Computed longitudinal speed of sound, lattice parameter a and elastic constant C44 for crystals of the Cu3Au type

Listed below are 9 crystals of the Cu3Au type with their longitudinal speed of sound, lattice parameter a and elastic constant C44, each worked out in UPET 0.3.1 with PET-OMAD-S.

| crystal | longitudinal speed of sound (km/s) | a (Å) | C44 (GPa) |
|---|---|---|---|
| Cd3Au | 2.70 | 4.240 | 4.52 |
| LiIn3 | 3.00 | 4.473 | 13.95 |
| LiGa3 | 3.92 | 3.989 | 13.98 |
| ScIn3 | 3.66 | 4.447 | 27.99 |
| LuGa3 | 3.60 | 4.147 | 36.42 |
| LiAl3 | 7.12 | 3.999 | 42.73 |
| Ti3Hg | 4.45 | 4.075 | 56.18 |
| Pt3Ge | 4.17 | 3.911 | 71.32 |
| CdPt3 | 3.84 | 3.977 | 80.60 |

- If you sort the crystals by elastic constant C44, the lattice parameter a generally falls as you go, if not at every single step.
- LuGa3 goes against this: its elastic constant C44 is higher than that of LiGa3 (36.42 GPa against 13.98 GPa), yet its lattice parameter a is larger (4.147 Å against 3.989 Å).
- No crystal here goes above the elastic constant C44 of CdPt3, which is 80.60 GPa, or below that of Cd3Au, which is 4.52 GPa.
- With only one element changing down its group, the elastic constant C44 drops steadily: LiAl3 42.73 GPa, LiGa3 13.98 GPa, LiIn3 13.95 GPa.